### Table of net spin moment per atom and degree of spin polarisation near the Fermi level for crystals of two elements

The table lists net spin moment per atom and degree of spin polarisation near the Fermi level for 8 crystals of two elements. All values were calculated with PBEsol in FLEUR.

```
crystal,structure,net moment per atom (μB),degree of spin polarisation (%)
Ni3Pd,P-6m2,0.568,80.5
Mn3Ga,P6_3/mmc,0.772,62.7
Fe3Ge2,P-6m2,1.044,23.5
Co7Cu,P4/mmm,1.417,73.6
Fe2Ni,Cmme,1.697,0.6
GdNi2,cubic Laves,2.342,2.0
GdCd2,cubic Laves,2.480,21.3
GdAg,CsCl type,3.594,4.8
```

Net spin moment per atom and degree of spin polarisation near the Fermi level tend to move in opposite directions. Where the net spin moment per atom is larger, the degree of spin polarisation near the Fermi level is mostly lower. GdCd2 goes against this: its net spin moment per atom is larger than that of Fe2Ni (2.480 μB against 1.697 μB), yet its degree of spin polarisation near the Fermi level is higher (21.3 % against 0.6 %). Crystals that contain gadolinium number 3. On average their degree of spin polarisation near the Fermi level is 9.4 %. For the remaining crystals it is 48.2 %. The degree of spin polarisation near the Fermi level of Ni3Pd is 80.5 %, the highest here. The degree of spin polarisation near the Fermi level of Fe2Ni is 0.6 %, the lowest here.